## Table of density, transverse speed of sound and shear modulus, crystals of space group Imm2

Calculations with MACE-MPA-0 in MACE 0.3.16 gave the density, transverse speed of sound and shear modulus shown here. The set covers 16 crystals of space group Imm2.

| crystal | density (g/cm³) | transverse speed of sound (km/s) | shear modulus (GPa) |
|---|---|---|---|
| Mg2Hg3Te5 | 5.93 | 1.5 | 14 |
| Zn2CdHg2Te5 | 6.28 | 1.6 | 15 |
| AlGa4As5 | 4.79 | 2.7 | 34 |
| Zn6CdO7 | 5.64 | 2.5 | 37 |
| LiLaRu2O6 | 6.32 | 2.6 | 44 |
| Hf2GeC | 12.19 | 2.1 | 56 |
| Zr3MoN2 | 7.21 | 3.2 | 72 |
| HfTa2NbO8 | 8.58 | 2.9 | 74 |
| SiC | 2.92 | 5.4 | 86 |
| ZrTiVN3 | 6.25 | 3.9 | 96 |
| Ge3Sn3N8 | 6.87 | 3.7 | 96 |
| Zr3HfNbN5 | 8.59 | 3.6 | 109 |
| TaNbP2 | 9.00 | 3.7 | 122 |
| Ta3As2P | 11.92 | 3.2 | 124 |
| PdPtW | 17.53 | 2.7 | 131 |
| Fe3CoB4 | 7.20 | 4.8 | 167 |

The shear modulus is highest for Fe3CoB4 and lowest for Mg2Hg3Te5. The two values are 167 GPa and 14 GPa. In most cases, where the shear modulus is higher, the transverse speed of sound is higher. Compare PdPtW and SiC. PdPtW has the higher shear modulus, 131 GPa against 86 GPa. Its transverse speed of sound, 2.7 km/s, is still lower than the 5.4 km/s of SiC. Not every crystal here is known to be makeable. Some exist only on paper. These calculations do not settle that question.